## Calculated static permittivity, refractive index, maximum zone-centre phonon frequency without LO shift and density of crystals of two elements

The table below lists the static permittivity, refractive index, maximum zone-centre phonon frequency without LO shift and density of 11 crystals of two elements, calculated with r2SCAN+D4 in the unnamed plane-wave code.

```
crystal  structure  static relative permittivity  long-wavelength refractive index  max. phonon at Γ, no LO shift (cm⁻¹)  density (g/cm³)
SiO2        C222_1                          3.91                               1.5                               1261.92             2.30
AlN       wurtzite                          8.11                               2.0                                745.73             3.30
AlSe          Pnnm                          8.64                               2.5                                445.56             3.35
MgSe        P6_3mc                          6.62                               2.1                                341.05             3.29
CaF2      fluorite                          7.12                               1.5                                331.08             3.24
CaO      rock salt                         13.83                               1.9                                287.37             3.40
SrO      rock salt                         16.72                               1.9                                217.01             5.04
CaBr2         Pnnm                          6.76                               1.7                                213.99             3.41
In2Te5        I4/m                         21.21                               3.5                                193.66             5.89
AcI3        P6_3/m                          8.82                               2.1                                113.95             6.01
CsCl     rock salt                          5.28                               1.5                                103.37             3.29
```

The density ranges from 2.30 g/cm³ for SiO2 to 6.01 g/cm³ for AcI3. Crystals with a higher static permittivity tend to have a higher density as well. AlN and CaBr2 run against this tendency. AlN has the higher static permittivity of the two (8.11 against 6.76), yet its density is lower (3.30 g/cm³ against 3.41 g/cm³).